**Calculated effective hole mass, volume per atom, band gap and density of crystals of three elements**

The table lists 6 crystals of three elements with their effective hole mass, volume per atom, band gap and density, calculated with r2SCAN in VASP 6.6.1.

```
crystal          hole mass (mₑ)  volume per atom (Å³)  band gap (eV)  density (g/cm³)
ZnSn3S4 (P3m1)            0.481                 30.59          1.034             3.73
Al2Ga3As5 (R3m)           0.181                 22.82          1.322             4.64
Cu5Ag3O4 (C2)             0.564                 14.77          0.548             6.61
ThTi2O6 (C2/m)            1.296                 12.93          3.445             6.04
ScTaO4 (I4_1md)           2.144                 11.94          3.691             6.72
V2Zn3O8 (Cmce)            1.530                 11.13          3.021             4.89
```

The band gap of ScTaO4, 3.691 eV, is the largest band gap in the table. At the other end stands Cu5Ag3O4 with 0.548 eV. Where the band gap is larger, the effective hole mass is mostly larger too. Against the tendency, the effective hole mass of Al2Ga3As5 is smaller than that of Cu5Ag3O4 (0.181 mₑ against 0.564 mₑ), although Al2Ga3As5 has the larger band gap (1.322 eV against 0.548 eV).